Values of Young's modulus, Poisson's ratio and density in crystals that contain aluminium

What follows is a table of Young's modulus, Poisson's ratio and density for 10 crystals that contain aluminium, computed with PET-OMat-S in UPET 0.3.1.

| crystal | structure | Young's modulus (GPa) | Poisson's ratio | density (g/cm³) |
|---|---|---|---|---|
| AlIn2B2Sb5 | C222_1 | 70.5 | 0.286 | 5.415 |
| Al3Ga3As2PN3 | P31m | 117.4 | 0.281 | 4.256 |
| LaY3Al8 | I-42d | 131.9 | 0.195 | 4.106 |
| ThAl8Cu4 | I4/mmm | 135.4 | 0.276 | 5.710 |
| Al2CoCu | P2_1 | 173.7 | 0.289 | 5.768 |
| AlNi | P4/mmm | 190.7 | 0.298 | 5.920 |
| ScAlGa3InN6 | R3 | 195.8 | 0.282 | 5.242 |
| TaAlSiC | R3m | 212.3 | 0.280 | 7.680 |
| Al2NiPt5 | I4/mmm | 218.5 | 0.324 | 15.568 |
| HfTa3Al2C2 | P3m1 | 270.6 | 0.239 | 11.043 |

The density ranges from 4.106 g/cm³ for LaY3Al8 up to 15.568 g/cm³ for Al2NiPt5. As a rough guide, the crystals whose density is higher are mostly also the ones whose Young's modulus is higher. Compare AlIn2B2Sb5 with LaY3Al8: the density is 5.415 g/cm³ for AlIn2B2Sb5 and 4.106 g/cm³ for LaY3Al8, so AlIn2B2Sb5 has the higher density. Even so, its Young's modulus of 70.5 GPa is lower than the 131.9 GPa of LaY3Al8. A further case is ThAl8Cu4 compared with ScAlGa3InN6. Its density is higher, 5.710 g/cm³ rather than 5.242 g/cm³, while its Young's modulus is lower, 135.4 GPa rather than 195.8 GPa.